## Properties of films with (001) faces: band gap, electron affinity and surface energy

In the following table, 11 films with (001) faces are compared by their band gap, electron affinity and surface energy, as calculated with r2SCAN in VASP.

```
crystal	crystal structure	film	band gap (eV)	electron affinity (eV)	surface energy (J/m²)
OsS2(001)	Pa-3	11.2 Å	0.7	4.38	1.486
Al2Ga2GeO8(001)	C2/m	7.6 Å	2.0	5.02	1.439
HfTiO4(001)	C2/m	12.9 Å	3.6	3.39	0.682
CaSO4(001)	Cmcm	14.0 Å	6.4	1.09	0.433
SnS2(001)	Fd-3m	7.8 Å	1.4	4.85	0.387
CaBr2(001)	rutile	11.0 Å	4.9	1.69	0.382
Li2TiF6(001)	P4_2/mnm	9.1 Å	5.2	3.67	0.315
GaAs(001)	Pa-3	6.9 Å	1.6	3.92	0.291
MgTe(001)	rock salt	14.9 Å	1.0	4.20	0.287
NaH(001)	rock salt	9.6 Å	3.8	0.64	0.257
NaIO4(001)	I4_1/a	5.9 Å	3.1	5.53	0.248
```

As a rule, though with some exceptions, the electron affinity is smaller for crystals whose band gap is larger. The tendency does not hold for NaIO4(001) and MgTe(001): NaIO4(001) has the larger band gap of the two, 3.1 eV against 1.0 eV, but its electron affinity, 5.53 eV, is larger than that of MgTe(001), 4.20 eV. Al2Ga2GeO8(001) likewise departs from the trend. Its band gap (2.0 eV) is larger than that of OsS2(001) (0.7 eV), while its electron affinity, at 5.02 eV, is larger than the 4.38 eV of OsS2(001).